Table of effective electron mass, minimum direct gap and effective hole mass across crystals that contain germanium

The following table gives calculated effective electron mass, minimum direct gap and effective hole mass for 8 crystals that contain germanium. The calculations used rSCAN and were carried out in GPAW. The structures used here were first relaxed with rev-vdW-DF2. The tabulated values were then calculated on those fixed structures.

| crystal | structure | electron mass (mₑ) | minimum direct gap (eV) | hole mass (mₑ) |
|---|---|---|---|---|
| Ge3I4Br2 | P-3m1 | 0.503 | 1.477 | 1.4 |
| Ge4Se3S | Pm | 0.252 | 1.181 | 0.6 |
| GeO | Pnma | 0.549 | 1.905 | 0.5 |
| Ge3SnS4 | Pm | 0.255 | 1.393 | 0.5 |
| Ge3SnSe4 | Pm | 0.228 | 1.023 | 0.4 |
| Ge6Sn2Se5S3 | Pm | 0.275 | 1.006 | 0.3 |
| Ge4Te2SeS | Pm | 0.245 | 0.706 | 0.2 |
| Ge2BiSbTe5 | P3m1 | 0.087 | 0.397 | 0.1 |

Of the crystals listed, Ge3I4Br2 has the largest effective hole mass (1.4 mₑ) and Ge2BiSbTe5 has the smallest effective hole mass (0.1 mₑ). In most rows, a larger effective hole mass is paired with a larger minimum direct gap. Treat this as a tendency, not a rule. When Ge4Se3S and GeO are compared, the tendency is reversed: Ge4Se3S has the larger effective hole mass, 0.6 mₑ against 0.5 mₑ, yet its minimum direct gap is smaller, 1.181 eV against 1.905 eV.